The table below lists the bulk modulus and mean nearest-neighbour distance of 14 crystals of the Cu3Au type, all calculated with MACE-MPA-0 in MACE 0.3.16.

```
crystal  bulk modulus (GPa)  mean nearest-neighbour distance (Å)
LaSc3                  47.1                               3.3957
GaPt3                 212.3                               2.7881
SrSn3                  35.5                               3.4481
VPt3                  256.2                               2.7748
CdPt3                 170.7                               2.8561
HfAl3                 116.3                               2.8799
HfIr3                 270.8                               2.8089
Co3Pd                 188.2                               2.5810
NiPt3                 240.2                               2.7448
NbZn3                 168.3                               2.7894
TaPt3                 243.0                               2.8203
CeZr3                  71.3                               3.2576
NbNi3                 199.2                               2.6131
AgAu3                 117.6                               2.9428
```

Across the table, the bulk modulus was generally lower for crystals whose mean nearest-neighbour distance was larger. Against this tendency, HfIr3 had a larger mean nearest-neighbour distance than Co3Pd (2.8089 Å against 2.5810 Å) but a bulk modulus that was higher (270.8 GPa against 188.2 GPa). HfIr3 and NbZn3 had nearly the same mean nearest-neighbour distance (2.8089 Å and 2.7894 Å) but a clearly different bulk modulus: 270.8 GPa against 168.3 GPa.